**Films with (001) faces that contain oxygen: minimum direct gap, electron affinity and ionisation energy**

The minimum direct gap, electron affinity and ionisation energy given here for 8 films with (001) faces that contain oxygen are calculated values, obtained with HSE06@PBE in GPAW. Before the present calculations, all structures had been relaxed using r2SCAN.

| crystal | crystal structure | film | minimum direct gap (eV) | electron affinity (eV) | ionisation energy (eV) |
|---|---|---|---|---|---|
| YNbO4(001) | P2/c | 10.5 Å | 5.625 | 2.8 | 8.382 |
| HfO2(001) | Pbca | 10.1 Å | 5.184 | 3.3 | 8.358 |
| BaWO4(001) | I4_1/a | 9.4 Å | 6.335 | 1.8 | 8.134 |
| In2O3(001) | C2/m | 19.8 Å | 2.345 | 5.5 | 7.785 |
| MgGeO3(001) | Pnma | 5.0 Å | 4.064 | 3.6 | 7.488 |
| ZrHfO4(001) | P-42_1m | 19.3 Å | 5.427 | 1.4 | 6.790 |
| NaSbO2(001) | C2/c | 4.4 Å | 3.673 | 2.0 | 5.687 |
| Sr2PdO3(001) | Immm | 19.1 Å | 2.215 | 2.1 | 4.034 |

In most cases, the minimum direct gap is larger where the ionisation energy is higher. One departure is seen for In2O3(001), whose ionisation energy of 7.785 eV is higher than the 6.790 eV of ZrHfO4(001), while its minimum direct gap of 2.345 eV is smaller than the 5.427 eV of ZrHfO4(001). The largest minimum direct gap in the table is found for BaWO4(001) (6.335 eV), the smallest for Sr2PdO3(001) (2.215 eV).